## Results for crystals that contain phosphorus, minimum direct gaps

For 13 crystals that contain phosphorus, minimum direct gaps were computed with PBE0@PBE, using GPAW, and are collected below. The geometries used here come from an earlier relaxation with LDA. The column for mean atomic mass is fixed by each formula and was not calculated.

```
crystal	structure	minimum direct gap (eV)	mean atomic mass (u)
K3P	P6_3/mmc	1.792	37
InP	zinc blende	2.170	73
GaInP2	P3m1	2.172	62
B3SbAsP	P3m1	2.962	43
Al2InP3	P3m1	3.561	44
GaP	zinc blende	3.704	50
Al2GaP3	P3m1	3.761	36
Al3AsP2	P3m1	3.983	36
BP	wurtzite	4.271	21
AlP	zinc blende	4.959	29
BP	zinc blende	5.029	21
GaPO4	P3_121	7.699	27
BPO4	P3_121	10.443	18
```

Of all entries, BPO4 comes out with the largest minimum direct gap (10.443 eV) and K3P with the smallest minimum direct gap (1.792 eV). Crystals with a higher mean atomic mass tend to have a smaller minimum direct gap, though not in every case. An exception is GaP against K3P. Its mean atomic mass is higher (50 u against 37 u), yet its minimum direct gap is larger (3.704 eV against 1.792 eV). Down one group of the periodic table: BP (zinc blende) 5.029 eV, AlP 4.959 eV, GaP 3.704 eV, InP 2.170 eV. The minimum direct gap goes down with each step. Mean minimum direct gap: 2.634 eV for the 3 crystals that contain indium, 4.860 eV for all others.